Listed below are 9 crystals of four elements with their density and effective electron mass. These are calculated values, obtained with PBEsol in VASP.

| crystal | density (g/cm³) | electron mass (mₑ) |
|---|---|---|
| LiPb2BiO6 (R3) | 8.64 | 2.283 |
| Rb2IBrO6 (Cm) | 4.43 | 0.541 |
| KLiTa2O6 (R32) | 6.97 | 0.481 |
| CsRbTeSe4 (Cm) | 4.77 | 0.400 |
| LuYAl2O6 (P2_1/c) | 5.77 | 0.379 |
| YSc2Al2N5 (C2/m) | 4.67 | 0.307 |
| ScGa2InO6 (P1) | 5.46 | 0.290 |
| LaTaSn2O6 (Fm-3m) | 6.92 | 0.256 |
| AlIn2As2P (Pm) | 4.76 | 0.040 |

The density does not follow the effective electron mass in any clear way here. The highest density belongs to LiPb2BiO6 (8.64 g/cm³), and the lowest density to Rb2IBrO6 (4.43 g/cm³). Averaged over the 6 crystals that contain oxygen, the density is 6.37 g/cm³. For the remaining crystals it is 4.73 g/cm³.